# Band gap and formation energy of crystals of space group C2/m that contain oxygen

The values in the table were obtained from LDA calculations in CP2K and cover the band gap and formation energy of 18 crystals of space group C2/m that contain oxygen. The column for mean atomic mass was filled in from the formulas, not from the calculations.

```
crystal     mean atomic mass (u)  band gap (eV)  formation energy (eV/atom)
TiO                           32          0.000                     −2.9283
Zr6Al2CO                      63          0.000                     −1.0818
In4PClO4                      59          0.000                     −1.1925
Na3InCo2O6                    33          0.856                     −1.6218
NaBiO3                        56          1.063                     −1.1902
ZnSn2O3                       58          1.350                     −1.3591
Al2GaCu3O6                    34          1.664                     −2.0667
ZnGe2O3                       43          1.938                     −1.3349
MgZnO2                        30          2.047                     −2.2031
Mg2Sn3O8                      41          2.394                     −2.0960
CaZnO2                        34          2.568                     −2.3749
ScInO3                        42          2.907                     −2.7916
Mg5ZnO6                       24          3.527                     −2.6394
Sc4GeO8                       29          3.543                     −3.3874
Sc2Ti2O7                      27          3.653                     −3.6232
Sc2O3                         28          3.749                     −3.8704
ScGaO3                        33          3.985                     −2.9568
Sc2Si2O7                      23          4.434                     −3.5024
```

The formation energy and the band gap mostly ran in opposite directions: crystals with a higher formation energy generally showed a smaller band gap. Comparing ZnGe2O3 with TiO went against the tendency: the formation energy of ZnGe2O3 was higher (−1.3349 eV/atom against −2.9283 eV/atom), yet its band gap was larger (1.938 eV against 0.000 eV).